For 14 crystals of four elements, the table gives the volume per atom, shear modulus and bulk modulus as calculated with SevenNet-l3i5 using SevenNet.

<table>
<tr><th>crystal</th><th>structure</th><th>volume per atom (Å³)</th><th>shear modulus (GPa)</th><th>bulk modulus (GPa)</th></tr>
<tr><td>Cs2CuPBr6</td><td>P4/mmm</td><td>31.17</td><td>14.0</td><td>22.9</td></tr>
<tr><td>Zn2Cd2Te3Se</td><td>R3m</td><td>31.26</td><td>15.4</td><td>40.7</td></tr>
<tr><td>BaSrCl2F2</td><td>Imma</td><td>22.48</td><td>16.9</td><td>40.3</td></tr>
<tr><td>InNiAg2Au</td><td>R3m</td><td>17.68</td><td>17.2</td><td>105.4</td></tr>
<tr><td>RbKFe4As4</td><td>Cmmm</td><td>20.50</td><td>21.9</td><td>48.3</td></tr>
<tr><td>ZrHfRu2O8</td><td>C222</td><td>13.44</td><td>35.7</td><td>202.1</td></tr>
<tr><td>LiLaTa2O6</td><td>P4/mmm</td><td>13.15</td><td>48.0</td><td>188.1</td></tr>
<tr><td>Zr4CoPt3Si4</td><td>Pm</td><td>16.21</td><td>60.8</td><td>177.6</td></tr>
<tr><td>Ca2ZrTiO6</td><td>C2/m</td><td>12.52</td><td>81.7</td><td>161.2</td></tr>
<tr><td>LaLu3Zr4O14</td><td>R-3m</td><td>13.46</td><td>82.5</td><td>163.1</td></tr>
<tr><td>Sc2Al2InN5</td><td>C2/m</td><td>10.70</td><td>97.6</td><td>186.3</td></tr>
<tr><td>Sc2GaInN4</td><td>Cmmm</td><td>11.49</td><td>104.4</td><td>185.7</td></tr>
<tr><td>Li2NbAsO6</td><td>R-3</td><td>10.01</td><td>105.4</td><td>164.2</td></tr>
<tr><td>Zr4Nb2CN5</td><td>Pm</td><td>11.98</td><td>116.8</td><td>245.7</td></tr>
</table>

The volume per atom ranges from 10.01 Å³ for Li2NbAsO6 to 31.26 Å³ for Zn2Cd2Te3Se. As a rule, the shear modulus is lower where the volume per atom is larger, with some exceptions.

Zr4CoPt3Si4 has a larger volume per atom than ZrHfRu2O8 (16.21 Å³ against 13.44 Å³). Its shear modulus, at 60.8 GPa, is nevertheless higher than the 35.7 GPa of ZrHfRu2O8. Likewise, LaLu3Zr4O14 does not follow the tendency relative to LiLaTa2O6. Its volume per atom is larger (13.46 Å³ against 13.15 Å³), and its shear modulus is nevertheless higher (82.5 GPa against 48.0 GPa). The volume per atom hardly separates ZrHfRu2O8 from LaLu3Zr4O14 (13.44 Å³ against 13.46 Å³), while the shear modulus does (35.7 GPa against 82.5 GPa). For the 3 crystals that contain nitrogen, the mean volume per atom comes to 11.39 Å³. For the others it comes to 18.35 Å³.